We ran Stillinger-Weber calculations in LAMMPS 22 Jul 2025 on 9 crystals that contain cadmium, and the table shows the resulting Poisson's ratio and Young's modulus.

| crystal | Poisson's ratio | Young's modulus (GPa) |
|---|---|---|
| Cd4HgTe4Se (P1) | 0.303 | 52.6 |
| ZnCd2Te3 (P3m1) | 0.311 | 52.8 |
| ZnCd2Hg3Te3S3 (Cm) | 0.324 | 60.8 |
| Cd2TeSe (R3m) | 0.281 | 62.3 |
| Zn5CdHg2Se8 (Pm) | 0.315 | 70.0 |
| ZnCd2Se3 (P3m1) | 0.279 | 77.0 |
| Cd6Se5S (P31m) | 0.250 | 82.0 |
| ZnCd2HgS4 (P3m1) | 0.291 | 91.2 |
| ZnCd2S3 (P3m1) | 0.269 | 101.8 |

The Poisson's ratio and the Young's modulus broadly move in opposite directions here, with a higher Poisson's ratio typically paired with a lower Young's modulus. One exception to this is ZnCd2Hg3Te3S3, which has a higher Poisson's ratio than Cd4HgTe4Se (0.324 against 0.303), yet its Young's modulus of 60.8 GPa is higher than the 52.6 GPa of Cd4HgTe4Se.

A further exception is found in ZnCd2HgS4 and ZnCd2Se3, where ZnCd2HgS4 has the higher Poisson's ratio of the two (0.291 versus 0.279) while its Young's modulus (91.2 GPa) is higher than that of ZnCd2Se3 (77.0 GPa). The 4 crystals that contain mercury have a mean Poisson's ratio of 0.308, while the others average 0.278.